# Minimum direct gaps calculated for crystals that contain fluorine

For 10 crystals that contain fluorine we have calculated the minimum direct gaps with LDA, using GPAW, and the results are collected in the following table. The crystal structures had been relaxed beforehand with another method, r2SCAN. One column stands apart: the mean atomic mass is fixed by the formula and is not a result of the calculations.

| crystal | structure | mean atomic mass (u) | minimum direct gap (eV) |
|---|---|---|---|
| GaInH6N2F6 | Cm | 21 | 4.752 |
| CsNa2ScF6 | I4/m | 34 | 4.908 |
| CaF2 | fluorite | 26 | 7.215 |
| KCaCO3F | P-6m2 | 23 | 4.100 |
| TiZnF6 | R-3 | 28 | 4.198 |
| CdF2 | fluorite | 50 | 3.222 |
| Cs2PtI3F3 | Fmm2 | 100 | 0.676 |
| Cs2PtH3F3 | Fmm2 | 58 | 2.611 |
| SrAgSF | P4/nmm | 62 | 1.044 |
| Cs2PtCl3F3 | Fmm2 | 69 | 1.875 |

On the whole, the mean atomic mass is lower where the minimum direct gap is larger. This is a tendency, not a strict law. The tendency does not hold for CsNa2ScF6 and KCaCO3F. Here the crystal with the larger minimum direct gap, CsNa2ScF6 (4.908 eV against 4.100 eV), has the higher mean atomic mass: 34 u against 23 u. The minimum direct gap spans a range from 0.676 eV for Cs2PtI3F3 up to 7.215 eV for CaF2.